Here are 10 crystals that contain strontium with their band gaps. None of these numbers were measured. They come from PBE calculations run in Quantum ESPRESSO. The mean atomic mass is not a calculated result. It follows directly from each formula.

\begin{tabular}{lrrr}
\hline
crystal & structure & mean atomic mass (u) & band gap (eV) \\
\hline
SrHfO3 & Cmcm & 62.82 & 4.08 \\
BaSrZrHfO6 & Pmmm & 59.07 & 3.43 \\
SrCd3F8 & Pm-3m & 48.07 & 3.34 \\
Sr2HfTiO6 & P4/m & 49.76 & 2.43 \\
SrHfN2 & R-3m & 73.53 & 0.39 \\
Sr2TiTaO6 & P4/mmm & 50.01 & 0.00 \\
Sr2ZnOsO6 & P4/mmm & 52.68 & 0.00 \\
SrSnS3 & Amm2 & 60.50 & 0.00 \\
Sr2FeNiO6 & P4/mmm & 38.58 & 0.00 \\
Sr2Ni3CuAs4 & C222 & 71.46 & 0.00 \\
\hline
\end{tabular}

Sr2HfTiO6 and Sr2TiTaO6 have nearly the same mean atomic mass, 49.76 u and 50.01 u. Their band gap differs clearly, though: 2.43 eV against 0.00 eV. In this set, the band gap does not track the mean atomic mass. The two seem unrelated. Split the table in two. The 4 crystals that contain hafnium average 2.58 eV in band gap, the rest 0.56 eV.